## Calculated band gap, effective hole mass and effective electron mass for a set of crystals of space group R3m

For 8 crystals of space group R3m, the band gap, effective hole mass and effective electron mass given below were computed with VASP 6.6.1 at the mBJ level. All calculations were performed on structures previously relaxed at the r2SCAN level. The mean atomic mass requires no calculation and is obtained from the chemical formula. The present calculations do not address whether each of these crystals can be prepared, and certain of them are purely hypothetical.

\begin{tabular}{lrrrr}
\hline
crystal & band gap (eV) & mean atomic mass (u) & hole mass (mₑ) & electron mass (mₑ) \\
\hline
CsKGe2I6 & 1.3 & 107.9 & 0.2 & 0.33 \\
NaGeI3 & 1.4 & 95.3 & 0.2 & 0.29 \\
Cd5Se4S & 1.9 & 91.0 & 0.5 & 0.18 \\
Zn3HgSeS3 & 2.2 & 71.5 & 0.5 & 0.22 \\
Zn2HgS3 & 1.9 & 71.3 & 0.7 & 0.25 \\
ZrTiPb2O6 & 3.2 & 64.9 & 0.8 & 1.84 \\
Zn3BeSeS3 & 3.7 & 47.5 & 0.6 & 0.34 \\
Na3SbSeS3 & 2.6 & 45.7 & 1.2 & 1.13 \\
\hline
\end{tabular}

Crystals with a larger effective hole mass tend to have a lower mean atomic mass. A counterexample is given by Zn2HgS3 and Zn3BeSeS3. With an effective hole mass of 0.7 mₑ, Zn2HgS3 exceeds Zn3BeSeS3 (0.6 mₑ) in this respect, but its mean atomic mass, 71.3 u, is higher than the 47.5 u found for Zn3BeSeS3.